So we have 8 crystals that contain oxygen. For each, the table shows the effective electron mass, effective hole mass and mean nearest-neighbour distance, calculated with vdW-DF-cx. The code was SIESTA 5.4.2.

| crystal | electron mass (mₑ) | hole mass (mₑ) | mean nearest-neighbour distance (Å) |
|---|---|---|---|
| InBiO3 (C2/m) | 0.28 | 0.9 | 2.196 |
| BaTiO3 (cubic perovskite) | 0.56 | 1.1 | 2.158 |
| TiSn3O8 (I-42m) | 0.32 | 1.7 | 1.994 |
| LiLa4AuO8 (Cmmm) | 0.58 | 1.2 | 2.114 |
| LuBO3 (R-3c) | 0.46 | 1.2 | 1.561 |
| Li2ZnO2 (P2_1/c) | 0.47 | 1.1 | 1.927 |
| LaIO (P4/nmm) | 0.88 | 0.7 | 2.750 |
| YClO (P4/nmm) | 0.57 | 1.0 | 2.499 |

For the effective hole mass, the two ends are TiSn3O8 at 1.7 mₑ and LaIO at 0.7 mₑ. The effective hole mass and the mean nearest-neighbour distance mostly pull in opposite directions. The crystals with the larger effective hole mass tend to have the smaller mean nearest-neighbour distance. But look at LiLa4AuO8 and Li2ZnO2. LiLa4AuO8 has the larger effective hole mass, 1.2 mₑ against 1.1 mₑ. Yet its mean nearest-neighbour distance is larger: 2.114 Å against 1.927 Å.